A survey of crystals that contain copper by calculated band gaps

For 12 crystals that contain copper, the band gaps listed here were calculated with HSE06, using VASP 6.6.1. As for the mean atomic mass, it follows from the formula and involves no calculation. It should be kept in mind that calculations like these say nothing about whether each crystal can be made, and some are known only on paper.

| crystal | mean atomic mass (u) | band gap (eV) |
|---|---|---|
| CuCSN (R3m) | 30.4 | 3.549 |
| InCuSi2O6 (R3) | 33.1 | 2.209 |
| AlGaCu2O4 (P2/c) | 36.0 | 2.995 |
| InCuO2 (R-3m) | 52.6 | 1.737 |
| CdCu2GeS4 (I-42m) | 55.0 | 1.718 |
| Y2Cu2SeSO2 (Imma) | 56.0 | 2.539 |
| SrCuSeF (P4/nmm) | 62.3 | 2.441 |
| Ba2Cu2O3 (C2/m) | 64.2 | 3.517 |
| Zn2Cu4GeSnSe8 (C2) | 75.5 | 1.008 |
| InCuSe2 (I-42d) | 84.1 | 0.852 |
| AlCuTe2 (Pmn2_1) | 86.4 | 0.968 |
| In2CuSbSe2 (I-4m2) | 95.5 | 0.262 |

Where the band gap is larger, the mean atomic mass is usually lower. Against this tendency, Ba2Cu2O3 has a larger band gap than InCuSi2O6 (3.517 eV against 2.209 eV) but a higher mean atomic mass (64.2 u against 33.1 u). The band gap ranges from 0.262 eV for In2CuSbSe2 to 3.549 eV for CuCSN. The 4 crystals that contain indium have a mean band gap of 1.265 eV, the others one of 2.342 eV. Although CuCSN and Ba2Cu2O3 are almost alike in band gap, at 3.549 eV and 3.517 eV, their mean atomic masses of 30.4 u and 64.2 u are clearly apart.